### Calculated band gap and effective hole mass of crystals that contain hafnium

We calculate the band gap and effective hole mass of 8 crystals that contain hafnium. We use LDA and run the calculations in SIESTA. The table below shows the results. Before these calculations we relax all structures with PBEsol. The column of mean atomic mass needs no calculation. The formula determines it.

| crystal | band gap (eV) | mean atomic mass (u) | hole mass (mₑ) |
|---|---|---|---|
| HfSiSn2O8 (Cmm2) | 1.8 | 47.67 | 1.7 |
| HfGeO4 (Cmmm) | 1.4 | 52.52 | 1.7 |
| Hf2GeSnO8 (Immm) | 1.8 | 56.36 | 1.7 |
| SrHfTiPbO6 (Pmmm) | 2.2 | 61.72 | 0.5 |
| Hf3Ge3N8 (P-6) | 1.5 | 61.82 | 1.2 |
| BaSrHf2O6 (Cmmm) | 3.5 | 67.79 | 1.3 |
| ZrHfPb2O6 (P4mm) | 2.1 | 78.01 | 0.6 |
| Hf2Pb3S7 (I4/mmm) | 0.3 | 100.25 | 0.9 |

SrHfTiPbO6 and Hf3Ge3N8 have nearly the same mean atomic mass, 61.72 u and 61.82 u. Their effective hole mass differs clearly: 0.5 mₑ against 1.2 mₑ. Crystals with a higher mean atomic mass mostly have a smaller effective hole mass. SrHfTiPbO6 has a mean atomic mass of 61.72 u and an effective hole mass of 0.5 mₑ. BaSrHf2O6 has a higher mean atomic mass, 67.79 u. Its effective hole mass, 1.3 mₑ, is nonetheless larger. This pair goes against the trend. The mean effective hole mass is 0.7 mₑ for the 3 crystals that contain lead and 1.5 mₑ for all others.